Ionisation energy, electron affinity and minimum direct gap calculated for films with (0001) faces

Calculated values of the ionisation energy, electron affinity and minimum direct gap are reported for 12 films with (0001) faces. All calculations were performed with Quantum ESPRESSO 7.5 at the PBEsol level.

\begin{tabular}{lrrrrr}
\hline
crystal & crystal structure & film & ionisation energy (eV) & electron affinity (eV) & minimum direct gap (eV) \\
\hline
SiO2(0001) & P3\_221 & 16.4 Å & 8.4 & 4.5 & 3.87 \\
LaCl3(0001) & P6\_3/m & 10.8 Å & 6.9 & 3.0 & 3.99 \\
GeO2(0001) & P3\_121 & 7.6 Å & 8.2 & 5.4 & 2.85 \\
RbSn3(0001) & P6\_3/mmc & 10.7 Å & 3.6 & 3.3 & 0.35 \\
Si(0001) & P6\_3/mmc & 9.5 Å, H-capped & 4.6 & 3.8 & 1.39 \\
Ge(0001) & P6\_3/mmc & 13.2 Å, H-capped & 4.3 & 4.1 & 0.17 \\
CaMg2Bi2(0001) & P-3m1 & 7.6 Å & 3.9 & 3.3 & 0.66 \\
C(0001) & P6\_3/mmc & 12.4 Å, H-capped & 3.4 & 0.8 & 2.59 \\
SrMgTi2O6(0001) & – & 9 Å, Sr at the surface & 3.2 & 0.7 & 2.59 \\
YIn3O6(0001) & – & 10 Å, Y at the surface & 3.8 & 1.9 & 2.10 \\
Sb(0001) & R-3m & 3.7 Å & 5.1 & 4.2 & 0.94 \\
Sc2O3(0001) & – & 7 Å, O at the surface & 8.4 & 3.5 & 5.00 \\
\hline
\end{tabular}

Averaged over the 5 crystals that contain oxygen, the ionisation energy amounts to 6.4 eV. The average over the rest of the table is 4.5 eV. As a general tendency, crystals whose ionisation energy is higher also have a larger electron affinity. An exception is provided by LaCl3(0001) and Ge(0001): LaCl3(0001) has the higher ionisation energy (6.9 eV against 4.3 eV), yet its electron affinity is smaller (3.0 eV against 4.1 eV). The trend is also broken by Sc2O3(0001) and Sb(0001), since the ionisation energy of Sc2O3(0001) (8.4 eV) is higher than that of Sb(0001) (5.1 eV), while the electron affinity of Sc2O3(0001) (3.5 eV) is smaller than that of Sb(0001) (4.2 eV).